# Surface energy and mean nearest-neighbour distance of films with (0001) faces

All the values in the table below come from calculations, not measurements: rigid-ion Morse in LAMMPS 22 Jul 2025 was used to work out the surface energy and mean nearest-neighbour distance of 16 films with (0001) faces.

\begin{tabular}{lrrrr}
\hline
crystal & crystal structure & film & surface energy (J/m²) & mean nearest-neighbour distance (Å) \\
\hline
Sc2O3(0001) & R-3c & 9.6 Å & 3.052 & 2.00 \\
Li2MnO2(0001) & P-3m1 & 10.5 Å & 0.692 & 2.03 \\
TiZnO3(0001) & R-3 & 18.8 Å & 0.976 & 1.92 \\
Ti3Zn2O8(0001) & R-3m & 9.4 Å & 0.687 & 1.95 \\
CaSnO3(0001) & R-3 & 5.1 Å & 0.962 & 2.08 \\
MgSnO3(0001) & R-3 & 14.3 Å & 0.982 & 2.01 \\
MgTiO3(0001) & R-3 & 14.0 Å & 2.226 & 1.87 \\
MgSiO3(0001) & R-3 & 18.3 Å & 1.509 & 1.77 \\
ZnSnO3(0001) & R-3 & 18.7 Å & 0.868 & 2.00 \\
TiNiO3(0001) & R-3 & 4.6 Å & 2.408 & 1.78 \\
Gd2O3(0001) & P-3m1 & 17.9 Å & 0.552 & 2.31 \\
MgO(0001) & P6\_3/mmc & 10.6 Å & 0.879 & 2.02 \\
Al2O3(0001) & R-3c & 13.0 Å & 2.733 & 1.77 \\
SiO2(0001) & P3\_221 & 5.5 Å & 2.651 & 1.51 \\
MgGeO3(0001) & R-3 & 13.9 Å & 1.222 & 1.88 \\
TiCoO3(0001) & R-3 & 9.3 Å & 0.980 & 1.93 \\
\hline
\end{tabular}

The largest mean nearest-neighbour distance in this table is that of Gd2O3(0001), 2.31 Å, while the smallest is that of SiO2(0001), 1.51 Å. In most cases, a crystal whose mean nearest-neighbour distance is larger has a lower surface energy.

Compare Sc2O3(0001) with MgSiO3(0001). Although Sc2O3(0001) has the larger mean nearest-neighbour distance of the two (2.00 Å and 1.77 Å), its surface energy of 3.052 J/m² is higher than the 1.509 J/m² of MgSiO3(0001). Comparing CaSnO3(0001) with Ti3Zn2O8(0001) gives another counter-example. Of the two, CaSnO3(0001) has the larger mean nearest-neighbour distance, 2.08 Å rather than 1.95 Å, and yet the surface energy of CaSnO3(0001), 0.962 J/m², is higher than the 0.687 J/m² found for Ti3Zn2O8(0001). Two crystals can share nearly the same mean nearest-neighbour distance and still differ in surface energy: Sc2O3(0001) has 2.00 Å and 3.052 J/m², while MgO(0001) has 2.02 Å and 0.879 J/m².